## Table: formation energy, volume per atom and lattice parameter c of crystals of space group Pmn2_1 that contain germanium

Here we look at 12 crystals of space group Pmn2_1 that contain germanium. For each one the table gives formation energy, volume per atom and lattice parameter c, calculated with PBEsol using SIESTA.

```
crystal     formation energy (eV/atom)  volume per atom (Å³)  c (Å)
Ge3Sn                           0.0432                  26.2  7.261
Co4SiGe                        -0.3392                  10.8  7.089
NiPdGe2                        -0.3527                  14.7  5.996
NiPdSiGe                       -0.4429                  14.0  5.960
PdPtGe2                        -0.4734                  16.2  6.163
Ni4SiGe                        -0.4794                  11.1  7.120
Pt4SiGe                        -0.4849                  15.0  7.690
NiPtSiGe                       -0.4887                  14.2  5.887
Ti2Ni2PtGe                     -0.5844                  14.1  7.288
Pd4SiGe                        -0.6300                  14.5  7.465
HfTiGe2                        -0.6834                  16.9  5.214
Ti2Ni2SiGe                     -0.8247                  13.3  7.030
```

- Of all the crystals here, Pt4SiGe has the largest lattice parameter c, with 7.690 Å. The smallest lattice parameter c is found for HfTiGe2, with 5.214 Å.
- The lattice parameter c and the volume per atom show no clear relation in this table.
- Down the group, the lattice parameter c increases at every step: Ni4SiGe 7.120 Å, Pd4SiGe 7.465 Å, Pt4SiGe 7.690 Å.